Computed density, volume per atom and band gap of crystals that contain nitrogen

For 9 crystals that contain nitrogen, the table gives the density, volume per atom and band gap. These values come from calculations with PBEsol, carried out in GPAW. The column for mean atomic mass is determined by the formula alone, not by the calculations.

| crystal | density (g/cm³) | mean atomic mass (u) | volume per atom (Å³) | band gap (eV) |
|---|---|---|---|---|
| AlN (P6_3/mmc) | 3.457 | 20 | 9.8 | 3.28 |
| GaInN2 (P-4m2) | 6.517 | 53 | 13.5 | 0.28 |
| Nb2WCN2 (P3m1) | 10.769 | 68 | 10.5 | 0.00 |
| KN3 (R-3m) | 1.696 | 20 | 19.9 | 4.36 |
| YScGaN3 (P3m1) | 5.869 | 41 | 11.6 | 0.74 |
| Na2PC2N (Pmm2) | 1.658 | 19 | 19.2 | 2.22 |
| HfIn3N4 (Pm-3m) | 9.541 | 72 | 12.6 | 0.00 |
| Pd4SnN4 (P-43m) | 7.885 | 67 | 14.1 | 0.00 |
| YMo4N5 (P4/mmm) | 5.164 | 54 | 17.5 | 0.00 |

On the whole, crystals with a higher mean atomic mass have a smaller band gap, though there are exceptions. KN3 does not fit this tendency: its mean atomic mass is higher than that of Na2PC2N (20 u against 19 u), yet its band gap is larger (4.36 eV against 2.22 eV).